## The mean nearest-neighbour distance and band gap of films with (11-20) faces that contain phosphorus

The table below lists the mean nearest-neighbour distance and band gap of 6 films with (11-20) faces that contain phosphorus, all calculated with PBEsol in CP2K 2026.2.

```
crystal,crystal structure,film,mean nearest-neighbour distance (Å),band gap (eV)
Al2GaIn2P5(11-20),R3m,4.0 Å,2.35,1.963
Al2GaAs2P(11-20),P3m1,4.0 Å,2.37,1.828
GaInAsP(11-20),–,"8 Å, As at the surface",2.43,1.378
CaCuP(11-20),P6_3/mmc,6.0 Å,2.44,0.490
AlInSbP(11-20),P3m1,6.4 Å,2.51,0.252
MoP(11-20),WC type,9.6 Å,2.42,0.000
```

Of the crystals listed, AlInSbP(11-20) has the largest mean nearest-neighbour distance (2.51 Å) and Al2GaIn2P5(11-20) the smallest (2.35 Å). As a general trend, a crystal with a larger band gap tends to have a smaller mean nearest-neighbour distance. The trend does not hold for CaCuP(11-20) and MoP(11-20). Although the band gap of CaCuP(11-20) is larger (0.490 eV against 0.000 eV), its mean nearest-neighbour distance of 2.44 Å is larger than the 2.42 Å of MoP(11-20).